Below you find the Young's modulus, transverse speed of sound, elastic constant C44 and elastic constant C33 of 14 crystals of three elements. None of these values were measured. They were calculated with PET-OMat-S in UPET 0.3.1.

| crystal | Young's modulus (GPa) | transverse speed of sound (km/s) | C44 (GPa) | C33 (GPa) |
|---|---|---|---|---|
| Li4MoO4 (I4/m) | 88 | 3.223 | 25.9 | 90 |
| Ga2HgSe4 (I-4) | 46 | 1.795 | 25.9 | 47 |
| Hg2TeSe (P3m1) | 35 | 1.327 | 11.6 | 63 |
| TaNi6Si4 (P-6m2) | 197 | 3.021 | 97.5 | 280 |
| LaPd2As2 (P4/mmm) | 72 | 1.776 | 12.1 | 144 |
| MgSnO3 (R-3) | 187 | 3.677 | 65.1 | 210 |
| Zr2Ta3N5 (I4/mmm) | 216 | 2.606 | 39.1 | 438 |
| Be3CoO4 (I-42m) | 246 | 5.049 | 129.6 | 249 |
| Ba2PBr (R-3m) | 37 | 1.874 | 14.1 | 37 |
| VSi3C4 (P3m1) | 294 | 5.764 | 76.7 | 435 |
| CeHfN2 (P4/mmm) | 261 | 3.127 | 102.3 | 388 |
| Pb4Te3Se (P4/mmm) | 47 | 1.525 | 9.3 | 89 |
| TiNi6Si4 (P-6m2) | 189 | 3.320 | 89.6 | 250 |
| MnCuSe2 (P3m1) | 21 | 1.181 | 2.7 | 96 |

Let us start with the transverse speed of sound. VSi3C4 has the highest transverse speed of sound in the table, at 5.764 km/s. MnCuSe2 has the lowest, at 1.181 km/s. A pattern appears when we sort by elastic constant C44. As the elastic constant C44 becomes higher, the transverse speed of sound mostly becomes higher. Some crystals may break the pattern. Here is one exception. The elastic constant C44 of TaNi6Si4 is 97.5 GPa, and that of MgSnO3 is 65.1 GPa. So TaNi6Si4 has the higher elastic constant C44. But the transverse speed of sound of TaNi6Si4 is lower: 3.021 km/s, compared with 3.677 km/s for MgSnO3. Now split the table into two groups. 4 crystals contain selenium. Their mean transverse speed of sound is 1.457 km/s. The remaining crystals have a mean transverse speed of sound of 3.344 km/s.